**Crystals of space group P1: lattice parameter b, effective electron mass and formation energy**

Listed: lattice parameter b, effective electron mass and formation energy of 10 crystals of space group P1. All values were calculated with PBE in CP2K.

| crystal | b (Å) | electron mass (mₑ) | formation energy (eV/atom) |
|---|---|---|---|
| Al3Ga2InSb6 | 7.693 | 0.032 | -0.159 |
| Al2Ga4As3P3 | 6.900 | 0.099 | -0.453 |
| Si2GePbN4O2 | 5.594 | 0.614 | -0.735 |
| SiGeSO3 | 5.129 | 0.561 | -1.649 |
| ZrTiSi2N4O2 | 5.561 | 2.560 | -1.738 |
| CdSiGeSnO7 | 5.567 | 0.283 | -1.746 |
| CsSrI3 | 6.500 | 0.334 | -1.807 |
| TaNbSb2O10 | 5.532 | 0.661 | -1.863 |
| Li2Al2SiGe3O12 | 6.522 | 0.439 | -2.186 |
| YScSiGeO7 | 5.547 | 0.562 | -2.842 |

As a rule, the effective electron mass falls as the lattice parameter b rises in this table. Against the tendency, the effective electron mass of ZrTiSi2N4O2 is larger than that of SiGeSO3 (2.560 mₑ against 0.561 mₑ), although ZrTiSi2N4O2 has the larger lattice parameter b (5.561 Å against 5.129 Å). Li2Al2SiGe3O12 and CdSiGeSnO7 likewise depart from the tendency. The lattice parameter b of Li2Al2SiGe3O12 is larger (6.522 Å against 5.567 Å), but its effective electron mass, at 0.439 mₑ, is larger than the 0.283 mₑ of CdSiGeSnO7. Split by whether they contain oxygen, the crystals give mean effective electron masses of 0.811 mₑ (7 crystals) and 0.155 mₑ (the rest).